The Fermi velocity and net spin moment per atom of crystals that contain iron

Using VASP and SCAN, we calculated the Fermi velocity and net spin moment per atom for 20 crystals that contain iron, and the table shows the results. These calculations start from structures that had already been relaxed with another method, PBE.

```
crystal             mean Fermi velocity (×10⁵ m/s)  net moment per atom (μB)
Fe2SO (R-3m)                                   1.5                       0.0
FeRhBiAs (P3m1)                                5.1                       0.7
FeAs (NiAs type)                               2.7                       0.9
FeAgSeO (R3m)                                  2.3                       1.1
MnAl2Fe (P4/mmm)                               3.5                       1.2
FeNi3 (Cu3Au type)                             3.9                       1.3
FeSe (NiAs type)                               2.7                       1.4
Fe2PdPt (P4/mmm)                               4.9                       1.8
FeCo2Ni (P4/mmm)                               4.2                       1.8
Fe2NiRu (P4/mmm)                               2.3                       2.0
MnFeNi2 (P4/mmm)                               4.3                       2.0
MnFePt2 (P4/mmm)                               5.3                       2.0
Fe2CoPd (P4/mmm)                               4.7                       2.0
Fe2PtRu (P4/mmm)                               2.6                       2.1
MnFe2Co (Pmmm)                                 2.9                       2.3
MnFeCo2 (P4/mmm)                               4.0                       2.3
MnFe2Ni (P3m1)                                 2.7                       2.3
Fe3Pt (Cu3Au type)                             3.1                       2.3
MnFe2Pt (P3m1)                                 3.1                       2.4
MnFe2Co (P3m1)                                 2.5                       2.5
```

Of all the crystals here, MnFePt2 has the highest Fermi velocity (5.3 ×10⁵ m/s) and Fe2SO the lowest (1.5 ×10⁵ m/s). Whatever the net spin moment per atom, the Fermi velocity seems to go its own way in this table.